## Overview of change in volume per atom and distance to the site's neighbours in vanadium-doped crystals that contain oxygen

This table collects calculated change in volume per atom and distance to the site's neighbours for 10 vanadium-doped crystals that contain oxygen, obtained with PET-OMat-S in UPET.

```
crystal    crystal structure                     defect  change in volume (%)  mean distance to neighbours (Å)
LiNbO3                   R3c  V-doped, cell of 40 atoms                −1.236                             1.96
Li6Hf2O7                C2/c  V-doped, cell of 30 atoms                −3.279                             2.00
Rh2WO6              P4_2/mnm  V-doped, cell of 36 atoms                −1.222                             1.98
Sr2TiMnO6             P4/mmm  V-doped, cell of 40 atoms                 0.197                             1.91
Al2SiO5                  P-1  V-doped, cell of 32 atoms                 2.281                             1.81
Ge2SnO6                 C2/c  V-doped, cell of 36 atoms                −1.477                             1.99
Ta2O5                   Cmmm  V-doped, cell of 28 atoms                −1.436                             1.94
Zr3GeO8                I-42m  V-doped, cell of 24 atoms                −2.582                             2.15
IrO2                P4_2/mnm  V-doped, cell of 24 atoms                −0.529                             1.98
TiNiO3                   R-3  V-doped, cell of 40 atoms                −0.225                             1.98
```

Of all entries, V-doped Al2SiO5 has the largest change in volume per atom, 2.281 %, and V-doped Li6Hf2O7 the smallest, −3.279 %. Crystals with a larger change in volume per atom mostly have a smaller distance to the site's neighbours, though not without exception. V-doped IrO2 has a larger change in volume per atom than V-doped Ta2O5 (−0.529 % against −1.436 %), yet its distance to the site's neighbours is larger: 1.98 Å against 1.94 Å.